Listed below are 9 crystals that contain vanadium together with their elastic constant C44 and formation energy. All values were calculated with PET-MAD-S 1.6 using UPET.

```
crystal,structure,C44 (GPa),formation energy (eV/atom)
VGaC2,R3m,50.41,0.262
TaV2,cubic Laves,71.02,-0.121
VZn2Al,P4/mmm,96.87,-0.190
V2Se8I,I422,2.36,-0.499
V2C,CdI2 type,64.06,-0.597
V6AlSiC4,P-6m2,160.13,-0.626
VMo2N3,R32,132.10,-0.782
Nb4VC2N3,P-6m2,143.79,-0.969
Ta2VN3,P-6m2,219.18,-1.341
```

A tendency can be seen for the elastic constant C44 to be lower in crystals whose formation energy is higher. An exception is found for TaV2 and V2Se8I: the formation energy of TaV2 is higher (-0.121 eV/atom against -0.499 eV/atom), yet its elastic constant C44 is higher (71.02 GPa against 2.36 GPa).

Averaged over the 3 crystals that contain nitrogen, the formation energy is -1.031 eV/atom. For the remaining crystals, the average is -0.295 eV/atom. For VGaC2, a formation energy of 0.262 eV/atom is calculated, which is the highest in the table. The lowest formation energy is that of Ta2VN3, -1.341 eV/atom.